This page gives calculated density and mean nearest-neighbour distance for 14 crystals that contain mercury. The calculations were done in VASP at the PBEsol level.

| crystal | density (g/cm³) | mean nearest-neighbour distance (Å) |
|---|---|---|
| ZrHg3 (Cu3Au type) | 13.785 | 3.090 |
| CsHgCl3 (cubic perovskite) | 4.969 | 2.857 |
| MgHgTe10 (C2/m) | 6.557 | 2.838 |
| CdHg4Te5 (R3m) | 7.467 | 2.819 |
| Cd2HgTe3 (Cmc2_1) | 6.510 | 2.812 |
| Zn2Cd3Hg5Te10 (P1) | 6.897 | 2.743 |
| Mg2HgTe2Se (Imm2) | 5.125 | 2.703 |
| Hg2TeSe (P2) | 9.096 | 2.647 |
| HgSnS2 (P-4m2) | 5.467 | 2.617 |
| Hg4TeS3 (I-42m) | 7.724 | 2.584 |
| Cu2HgSiTe4 (Pmn2_1) | 6.573 | 2.572 |
| MgHg3SeS3 (Pm) | 6.496 | 2.512 |
| Zn2CdHg3S6 (P3m1) | 6.182 | 2.430 |
| Zn2Hg2SeS3 (R3m) | 6.356 | 2.427 |

For these crystals, knowing the density tells you little about the mean nearest-neighbour distance.

Calculations like these don't tell us whether all of these crystals can actually be made, and some of them exist only on paper.